In this experiment the effective electron mass, longitudinal speed of sound and Young's modulus of 13 crystals that contain oxygen were computed with PBEsol, and GPAW was used for all runs. The table collects the results.

```
crystal                    electron mass (mₑ)  longitudinal speed of sound (km/s)  Young's modulus (GPa)
BSbO4 (I-4)                               0.6                                3.96                     54
V2ZnCdO7 (C2)                             1.9                                5.40                     67
LaYO3 (P3m1)                              1.0                                5.45                    109
ZnO (zinc blende)                         0.1                                5.88                    109
LuYSc2O6 (R3)                             1.5                                6.48                    194
Mg4TiSnO8 (F-43m)                         0.3                                7.76                    195
Ca3ZnO4 (Pm-3m)                           0.2                                7.52                    197
MgHfZnSnO6 (R3)                           0.3                                6.39                    218
KLaZr2O6 (P4/mmm)                         0.6                                7.19                    223
K2NbBiO6 (Fm-3m)                          0.3                                6.91                    243
BaSnO3 (cubic perovskite)                 0.2                                6.27                    243
HfSnO4 (Cmmm)                             0.3                                6.46                    250
Al2Si2O7 (Fd-3m)                          0.4                               10.05                    268
```

As a rule, where the longitudinal speed of sound is higher, the Young's modulus is higher too. The longitudinal speed of sound of Mg4TiSnO8 is higher than that of HfSnO4, 7.76 km/s compared with 6.46 km/s, and still its Young's modulus is lower: 195 GPa for Mg4TiSnO8, 250 GPa for HfSnO4. Another case of this kind involves Ca3ZnO4 and BaSnO3. Although Ca3ZnO4 has the higher longitudinal speed of sound of the two, 7.52 km/s compared with 6.27 km/s, its Young's modulus of 197 GPa is lower than the value of 243 GPa found for BaSnO3. The highest Young's modulus in this set belongs to Al2Si2O7 (268 GPa) and the lowest to BSbO4 (54 GPa).